# Table of density, minimum direct gap and mean nearest-neighbour distance for crystals of space group P-3m1

The 13 crystals of space group P-3m1 in the table come with their density, minimum direct gap and mean nearest-neighbour distance. These are r2SCAN results from GPAW 26.7.0. Note on the mass column: these values come from the formulas, not from the calculations.

| crystal | mean atomic mass (u) | density (g/cm³) | minimum direct gap (eV) | mean nearest-neighbour distance (Å) |
|---|---|---|---|---|
| Li2GaRhO4 | 31.3 | 4.6 | 1.152 | 1.8482 |
| Rb2PtC2 | 78.0 | 4.9 | 1.246 | 2.1644 |
| Y2O3 | 45.2 | 5.6 | 5.242 | 2.2669 |
| InF3 | 43.0 | 5.6 | 4.648 | 2.1527 |
| As2O3 | 39.6 | 5.7 | 1.786 | 2.0880 |
| SrCd2As2 | 92.5 | 5.9 | 0.658 | 2.8184 |
| SrZn2N2 | 49.3 | 6.1 | 0.942 | 2.2276 |
| La2O3 | 65.2 | 6.6 | 4.356 | 2.4403 |
| Ag3Bi2SbS6 | 88.0 | 6.7 | 0.988 | 2.7886 |
| Sb2O3 | 58.3 | 6.9 | 0.952 | 2.2286 |
| Pb3Se2S | 135.3 | 7.9 | 0.614 | 3.0385 |
| ScAu2BiO4 | 89.0 | 9.3 | 2.216 | 2.1029 |
| Bi2O3 | 93.2 | 10.1 | 1.869 | 2.3662 |

- The highest density in the table belongs to Bi2O3, at 10.1 g/cm³. The lowest belongs to Li2GaRhO4, at 4.6 g/cm³.
- The mean atomic mass tends to follow the density. Higher values of one mostly come with higher values of the other.
- The tendency does not hold for Sb2O3 compared with SrCd2As2. Sb2O3 has the higher density, 6.9 g/cm³ against 5.9 g/cm³. Its mean atomic mass of 58.3 u is still lower than the 92.5 u of SrCd2As2.
- Sb2O3 has the lighter atoms of the two. It is still the denser one. The atoms of SrCd2As2 each occupy 25.8 Å³, compared with 14.1 Å³ for Sb2O3. The extra room per atom is the whole reason SrCd2As2 is less dense.
- Among the entries, 3 contain bismuth. Their density averages 8.7 g/cm³, while the other crystals average 6.0 g/cm³.